**Calculated density of states near the Fermi level and work function for a set of films with (0001) faces that contain silicon**

The table below lists the density of states near the Fermi level and work function of 14 films with (0001) faces that contain silicon, calculated with PBEsol in VASP.

```json
[
  {"crystal": "Ta5Si4Ge6(0001)", "crystal structure": "–", "film": "11 Å, Si at the surface", "DOS within 0.2 eV of the Fermi level (states/eV per atom)": 0.67, "work function (eV)": 4.4},
  {"crystal": "Rh3Si2(0001)", "crystal structure": "P-3m1", "film": "15.1 Å", "DOS within 0.2 eV of the Fermi level (states/eV per atom)": 0.45, "work function (eV)": 4.8},
  {"crystal": "TaWSi4(0001)", "crystal structure": "–", "film": "9 Å, Ta at the surface", "DOS within 0.2 eV of the Fermi level (states/eV per atom)": 0.68, "work function (eV)": 3.9},
  {"crystal": "NbSi2(0001)", "crystal structure": "–", "film": "9 Å, Nb at the surface", "DOS within 0.2 eV of the Fermi level (states/eV per atom)": 0.76, "work function (eV)": 4.0},
  {"crystal": "TaNbSi4(0001)", "crystal structure": "–", "film": "9 Å, Nb at the surface", "DOS within 0.2 eV of the Fermi level (states/eV per atom)": 0.72, "work function (eV)": 4.1},
  {"crystal": "Ti20Al9Si6(0001)", "crystal structure": "–", "film": "11 Å, Si at the surface", "DOS within 0.2 eV of the Fermi level (states/eV per atom)": 0.96, "work function (eV)": 4.2},
  {"crystal": "ZrTaSi4(0001)", "crystal structure": "–", "film": "9 Å, Zr at the surface", "DOS within 0.2 eV of the Fermi level (states/eV per atom)": 0.60, "work function (eV)": 3.5},
  {"crystal": "Fe6SiSn(0001)", "crystal structure": "–", "film": "8 Å, Si at the surface", "DOS within 0.2 eV of the Fermi level (states/eV per atom)": 0.77, "work function (eV)": 4.7},
  {"crystal": "CoRh2Si2(0001)", "crystal structure": "–", "film": "10 Å, Co at the surface", "DOS within 0.2 eV of the Fermi level (states/eV per atom)": 0.77, "work function (eV)": 4.6},
  {"crystal": "PtRh2Si2(0001)", "crystal structure": "–", "film": "10 Å, Pt at the surface", "DOS within 0.2 eV of the Fermi level (states/eV per atom)": 0.28, "work function (eV)": 4.9},
  {"crystal": "WMoSi4(0001)", "crystal structure": "–", "film": "9 Å, Mo at the surface", "DOS within 0.2 eV of the Fermi level (states/eV per atom)": 0.49, "work function (eV)": 4.3},
  {"crystal": "Zr6SiCN2(0001)", "crystal structure": "–", "film": "10 Å, Si at the surface", "DOS within 0.2 eV of the Fermi level (states/eV per atom)": 0.82, "work function (eV)": 5.1},
  {"crystal": "TaSi2(0001)", "crystal structure": "–", "film": "9 Å, Ta at the surface", "DOS within 0.2 eV of the Fermi level (states/eV per atom)": 0.74, "work function (eV)": 4.2},
  {"crystal": "TaAlSi(0001)", "crystal structure": "–", "film": "9 Å, Al at the surface", "DOS within 0.2 eV of the Fermi level (states/eV per atom)": 0.55, "work function (eV)": 4.2}
]
```

No clear relation between work function and density of states near the Fermi level shows up in this table. If we split the table into crystals that contain rhodium and those that do not, the 3 in the first group have a mean density of states near the Fermi level of 0.50 states/eV per atom and the rest a mean of 0.71 states/eV per atom.